### Computed surface energy, work function, mean nearest-neighbour distance and density of states near the Fermi level for films with (10-10) faces

Using PBEsol as implemented in SIESTA 5.4.2, we computed the surface energy, work function, mean nearest-neighbour distance and density of states near the Fermi level of 8 films with (10-10) faces. The table below summarizes these values.

| crystal | crystal structure | film | surface energy (J/m²) | work function (eV) | mean nearest-neighbour distance (Å) | DOS within 0.2 eV of the Fermi level (states/eV per atom) |
|---|---|---|---|---|---|---|
| PtBi(10-10) | NiAs type | 3.8 Å | 0.84 | 4.6 | 2.776 | 1.0 |
| RhPb(10-10) | P6/mmm | 6.5 Å | 1.35 | 3.8 | 2.738 | 0.8 |
| TiWN2(10-10) | P-3m1 | 9.9 Å | 1.75 | 3.7 | 2.042 | 0.4 |
| AuSn(10-10) | NiAs type | 3.8 Å | 0.75 | 4.3 | 2.776 | 0.7 |
| Ti2InN3(10-10) | P-3m1 | 8.0 Å | 1.79 | 3.6 | 1.940 | 0.3 |
| HfN(10-10) | NiAs type | 10.9 Å | 2.57 | 3.2 | 2.212 | 0.4 |
| Pd(10-10) | hcp | 18.8 Å | 1.79 | 5.3 | 2.703 | 2.3 |
| SrIn2(10-10) | P6_3/mmc | 8.7 Å | 1.10 | 4.1 | 3.186 | 0.8 |

The mean nearest-neighbour distance and the surface energy largely run against each other, so a larger mean nearest-neighbour distance mostly comes with a lower surface energy. Compare HfN(10-10) with Ti2InN3(10-10). The mean nearest-neighbour distance is larger for HfN(10-10) (2.212 Å against 1.940 Å), but the surface energy of HfN(10-10) is higher (2.57 J/m² against 1.79 J/m²). The highest surface energy in the table belongs to HfN(10-10) (2.57 J/m²), and the lowest belongs to AuSn(10-10) (0.75 J/m²).